The table below lists the minimum optical phonon frequency and mean nearest-neighbour distance of 7 crystals of space group I4/mmm, all calculated with PBE in VASP.

\begin{tabular}{lrr}
\hline
crystal & min. optical phonon at Γ (cm⁻¹) & mean nearest-neighbour distance (Å) \\
\hline
Ge & 70.8 & 2.495 \\
Ga2SeO2 & -102.3 & 2.234 \\
SrO2 & -37.5 & 1.886 \\
NaAgS & 15.5 & 2.499 \\
TiTaAl2 & 128.8 & 2.828 \\
NiCu3 & 174.1 & 2.535 \\
LiAuO & 56.2 & 2.023 \\
\hline
\end{tabular}

As a rule, crystals with a larger mean nearest-neighbour distance also tend to have a higher minimum optical phonon frequency, though the tendency is not strict. A counterexample is provided by Ga2SeO2 and SrO2. With a mean nearest-neighbour distance of 2.234 Å, Ga2SeO2 lies above SrO2 at 1.886 Å, but its minimum optical phonon frequency, at -102.3 cm⁻¹, is lower than the -37.5 cm⁻¹ found for SrO2. The minimum optical phonon frequency spans a range from -102.3 cm⁻¹ for Ga2SeO2 to 174.1 cm⁻¹ for NiCu3.

By convention, imaginary phonon frequencies are reported as negative numbers, as in the table here. Any such entry means that the structure is not stable in the given form.